**Comparing mean nearest-neighbour distance, surface energy and work function across films with (110) faces that contain silicon**

Here we look at 12 films with (110) faces that contain silicon. Their mean nearest-neighbour distance, surface energy and work function were calculated with r2SCAN, using the unnamed code, and are given in the table.

| crystal | crystal structure | film | mean nearest-neighbour distance (Å) | surface energy (J/m²) | work function (eV) |
|---|---|---|---|---|---|
| Na2CdSi(110) | F-43m | 9.9 Å | 2.80 | 0.4 | 2.65 |
| IrRuSi2(110) | P4/mmm | 6.3 Å | 2.48 | 0.8 | 5.02 |
| ZrTiSi2Ge2(110) | F222 | 4.4 Å | 2.55 | 1.2 | 4.33 |
| NiSi2(110) | fluorite | 13.5 Å | 2.29 | 1.2 | 4.70 |
| TiVSi2Ge2(110) | F222 | 4.1 Å | 2.41 | 1.3 | 4.37 |
| LaPt2Si2(110) | P4/nmm | 4.3 Å | 2.52 | 1.4 | 3.89 |
| TiSiGe(110) | Fdd2 | 8.5 Å | 2.54 | 1.6 | 4.28 |
| ZrSi2(110) | Fddd | 11.0 Å | 2.55 | 2.0 | 3.75 |
| CoNiSi4(110) | C2/m | 10.8 Å | 2.28 | 2.0 | 5.09 |
| FeSi(110) | CsCl type | 5.8 Å | 2.34 | 2.0 | 4.93 |
| TiTaSi4(110) | F222 | 4.1 Å | 2.49 | 2.1 | 4.03 |
| HfTiSi4(110) | F222 | 8.4 Å | 2.51 | 2.2 | 4.10 |

- The work function ranges from 2.65 eV for Na2CdSi(110) up to 5.09 eV for CoNiSi4(110).
- Crystals with a larger mean nearest-neighbour distance mostly have a smaller work function.
- One case that goes against this is ZrTiSi2Ge2(110) compared with TiTaSi4(110). With a mean nearest-neighbour distance of 2.55 Å against 2.49 Å, ZrTiSi2Ge2(110) has the larger mean nearest-neighbour distance, but its work function of 4.33 eV is larger than the 4.03 eV of TiTaSi4(110).
- The same thing happens with IrRuSi2(110) and NiSi2(110). Even though IrRuSi2(110) has the larger mean nearest-neighbour distance, at 2.48 Å versus 2.29 Å, its work function is larger: 5.02 eV for IrRuSi2(110) and 4.70 eV for NiSi2(110).